## Calculated density and mean nearest-neighbour distance for crystals of three elements

We calculate the density and mean nearest-neighbour distance of 14 crystals of three elements with PBEsol, running GPAW, and collect the results in this table. The mean atomic mass column needs only the formula of each crystal, not a calculation.

```
crystal,density (g/cm³),mean nearest-neighbour distance (Å),mean atomic mass (u)
Ca3MnO4 (C2/m),3.869,2.310,29.9
CuBS2 (I-42d),4.153,2.017,34.6
ZrSiC2 (P6_3mc),4.519,1.952,35.8
AgGaS2 (Amm2),4.641,2.342,60.4
LiGaTe2 (P-4m2),4.738,2.653,83.0
CsPb2Cl5 (I4/mcm),5.087,2.894,90.6
Ga7InSe8 (P-42m),5.654,2.633,77.2
In3Cu5O4 (Cm),6.468,1.921,60.5
Al3CdPd2 (Fmm2),6.720,2.609,67.7
ZnPbS2 (R-3m),6.891,2.651,84.2
CoNi3H4 (Pm-3m),8.032,1.835,29.9
ZrHfH4 (Fd-3m),8.649,2.035,45.6
AlBiO3 (cubic perovskite),8.864,2.036,56.8
Hf5TaC4 (P-3m1),12.773,2.221,112.1
```

The mean atomic mass and the mean nearest-neighbour distance tend to rise together: a higher mean atomic mass usually comes with a larger mean nearest-neighbour distance. The tendency does not hold for In3Cu5O4 and Ca3MnO4. Although In3Cu5O4 has a higher mean atomic mass (60.5 u, against 29.9 u for Ca3MnO4), its mean nearest-neighbour distance of 1.921 Å is smaller than the 2.310 Å of Ca3MnO4. The mean nearest-neighbour distance ranges from 1.835 Å for CoNi3H4 to 2.894 Å for CsPb2Cl5.